Lattice parameter a, density and effective hole mass of crystals of space group P-6m2 that contain selenium

Below are the lattice parameter a, density and effective hole mass of 12 crystals of space group P-6m2 that contain selenium. The calculations used r2SCAN+D3(BJ) as implemented in VASP 6.6.1. The mean atomic mass is not a calculated result. It follows directly from the formula.

```
crystal    a (Å)  density (g/cm³)  mean atomic mass (u)  hole mass (mₑ)
WMoSe2S2   3.234              7.3                 83.64             0.8
WSeS       3.231              8.5                 98.29             0.7
ZnSnTeSe   4.195              4.7                 97.67             0.7
WMoTe2Se2  3.408              8.4                115.49             0.6
Al2SeS     3.646              3.0                 41.25             0.6
Al2TeSe    3.911              3.9                 65.13             0.4
In4SeS3    3.908              4.8                 79.30             0.3
GaSe       3.753              5.0                 74.35             0.3
InSe       4.023              5.4                 96.90             0.2
Ga2TeSe    3.918              5.2                 86.50             0.2
GaInTeSe   4.045              5.4                 97.78             0.2
In2TeSe    4.172              5.5                109.05             0.1
```

WSeS has the highest density in the table, 8.5 g/cm³, and Al2SeS has the lowest density, 3.0 g/cm³. The mean atomic mass and the density tend to rise together: a higher mean atomic mass usually comes with a higher density. ZnSnTeSe and WMoSe2S2 run counter to this tendency. The mean atomic mass of ZnSnTeSe (97.67 u) exceeds that of WMoSe2S2 (83.64 u), whereas the density of ZnSnTeSe (4.7 g/cm³) is lower than that of WMoSe2S2 (7.3 g/cm³). The lower density of ZnSnTeSe compared with WMoSe2S2 comes from its larger volume per atom, 34.3 Å³ against 19.2 Å³. This outweighs the heavier atoms of ZnSnTeSe.